Calculated mean nearest-neighbour distance and surface energy of films that contain oxygen

Each row of the table is one of 10 films that contain oxygen, and the columns give its mean nearest-neighbour distance and surface energy. The numbers were calculated in UPET 0.3.1 with PET-MAD-S 1.6.

```
crystal         crystal structure    film  mean nearest-neighbour distance (Å)  surface energy (J/m²)
LuYO3(11-20)             P6_3/mmc   5.5 Å                                2.132                  1.554
KLaTiO4(100)               P4/nmm   3.8 Å                                2.062                  0.778
SrCaTi2O6(100)              I-42m  10.8 Å                                1.978                  1.127
NaLaTi2O6(100)              I-42m  10.9 Å                                1.975                  1.125
NaIO4(001)                 I4_1/a   5.9 Å                                1.889                  0.254
GaCuO2(10-10)            P6_3/mmc   5.1 Å                                1.862                  0.823
Na4ZrCO6(100)                  C2  14.0 Å                                1.806                  0.566
YAsO4(001)                 I4_1/a   8.4 Å                                1.798                  0.896
BiPO4(001)                   Cmcm   3.6 Å                                1.648                  0.430
SiGeO4(001)                  P2_1  14.3 Å                                1.639                  1.704
```

The mean nearest-neighbour distance and the surface energy do not follow each other in any clear way here.